Calculated band gap and volume per atom of crystals of space group C2 that contain oxygen

Listed below are 15 crystals of space group C2 that contain oxygen with their band gap and volume per atom. These are calculated values, obtained with PBEsol in VASP.

| crystal | band gap (eV) | volume per atom (Å³) |
|---|---|---|
| LuYSc2Ta4O16 | 3.7 | 11.42 |
| LuScTa2O8 | 3.7 | 11.33 |
| Ti2SnO6 | 3.6 | 18.53 |
| LiAlAs2O7 | 3.2 | 10.91 |
| ZrHfTi2O8 | 2.5 | 12.72 |
| SiGeS2O2 | 2.4 | 18.68 |
| CsCuH2O2 | 2.3 | 17.61 |
| KCuH2O2 | 2.3 | 13.77 |
| RbCuH2O2 | 2.2 | 15.45 |
| LiAl4Cu3O8 | 1.2 | 11.26 |
| NbVAg6O8 | 0.9 | 14.39 |
| MgZnCd4O6 | 0.2 | 14.65 |
| ZrHf5O2 | 0.0 | 16.79 |
| WC3O8 | 0.0 | 9.28 |
| Sr3Cu2PbO6 | 0.0 | 14.38 |

At 18.68 Å³, the volume per atom of SiGeS2O2 is the largest in the table. That of WC3O8, at 9.28 Å³, is the smallest. In this table, the volume per atom and the band gap do not appear to be related in any clear way. For LuYSc2Ta4O16 and LiAl4Cu3O8, the volume per atom hardly differs (11.42 Å³ against 11.26 Å³), while the band gap differs clearly (3.7 eV against 1.2 eV). The series KCuH2O2 13.77 Å³, RbCuH2O2 15.45 Å³, CsCuH2O2 17.61 Å³ varies a single element down its group, and the volume per atom grows with each step.